Mean nearest-neighbour distance, formation energy and density of crystals that contain indium

For 14 crystals that contain indium we calculated the mean nearest-neighbour distance, formation energy and density with PBE, running VASP, and the results are summarised below. Note on the columns: the mean atomic mass is taken from the formula, not calculated.

| crystal | mean nearest-neighbour distance (Å) | mean atomic mass (u) | formation energy (eV/atom) | density (g/cm³) |
|---|---|---|---|---|
| AlInB2N4 (R3m) | 1.6902 | 27 | -0.33 | 4.8 |
| Al2Ga3InN6 (P3m1) | 1.9525 | 38 | -0.63 | 5.3 |
| Sc4InN5 (R3m) | 2.1180 | 36 | -1.27 | 4.1 |
| In2AsN (P3m1) | 2.3221 | 80 | 0.16 | 5.9 |
| In2AsN (Pmm2) | 2.3813 | 80 | 0.10 | 6.0 |
| Y6ScInN8 (C2/m) | 2.3917 | 50 | -1.48 | 5.9 |
| AlIn3P4 (Pmm2) | 2.4797 | 62 | -0.32 | 4.1 |
| Rb3InO2 (R-3c) | 2.4939 | 67 | -0.79 | 3.3 |
| GaInSbP (P222_1) | 2.5586 | 84 | -0.16 | 5.0 |
| Al2GaInSb2As2 (C2) | 2.5791 | 79 | -0.24 | 4.7 |
| In5Sb2As2P (Imm2) | 2.6811 | 100 | -0.17 | 5.3 |
| AlIn2Sb2As (C2/m) | 2.7631 | 96 | 0.03 | 5.9 |
| CaIn10Ag (P6/mmm) | 3.1935 | 108 | 0.08 | 6.1 |
| Li2ScInI6 (Fm-3m) | 3.2152 | 94 | -0.89 | 3.3 |

Of these crystals, Li2ScInI6 has the largest mean nearest-neighbour distance, at 3.2152 Å, whilst AlInB2N4 has the smallest mean nearest-neighbour distance, at 1.6902 Å. The mean atomic mass generally follows the mean nearest-neighbour distance: where one is larger, the other is usually higher.

The tendency does not hold for AlIn3P4 against In2AsN (P3m1): the mean nearest-neighbour distance is larger for AlIn3P4 (2.4797 Å against 2.3221 Å), whereas its mean atomic mass is lower (62 u against 80 u). The tendency also fails for Rb3InO2 and In2AsN (Pmm2), where Rb3InO2 has the larger mean nearest-neighbour distance, at 2.4939 Å against 2.3813 Å, while its mean atomic mass of 67 u is lower than the 80 u of In2AsN (Pmm2).